**Crystals of space group I4mm: density and volume per atom**

For 6 crystals of space group I4mm we calculated the density and volume per atom with PBE, using VASP. The results are collected in the table below. The mean atomic mass is not a calculated quantity but follows directly from the chemical formula.

| crystal | mean atomic mass (u) | density (g/cm³) | volume per atom (Å³) |
|---|---|---|---|
| CsLiSi2 | 49.01 | 2.1 | 38.9 |
| SiBi2Te5 | 135.51 | 6.5 | 34.8 |
| LiBr | 43.42 | 3.4 | 20.9 |
| LiCl | 21.20 | 2.1 | 17.1 |
| La2SnO4 | 65.79 | 6.4 | 17.1 |
| LiF | 12.97 | 2.6 | 8.3 |

The series LiF 2.6 g/cm³, LiCl 2.1 g/cm³, LiBr 3.4 g/cm³ differs only in one element, taken successively down a group, but the density shows no monotonic trend along it. Crystals with a higher density generally have a higher mean atomic mass as well. The comparison of LiF with CsLiSi2 runs counter to this trend. Although LiF has the higher density of the two (2.6 g/cm³ against 2.1 g/cm³), its mean atomic mass is lower (12.97 u against 49.01 u). The lower density of CsLiSi2 compared with LiF, despite its heavier atoms, is explained by its volume per atom: 38.9 Å³ as opposed to 8.3 Å³. SiBi2Te5 and La2SnO4 are almost indistinguishable in density (6.5 g/cm³ against 6.4 g/cm³), yet their mean atomic mass differs substantially, being 135.51 u for SiBi2Te5 and 65.79 u for La2SnO4.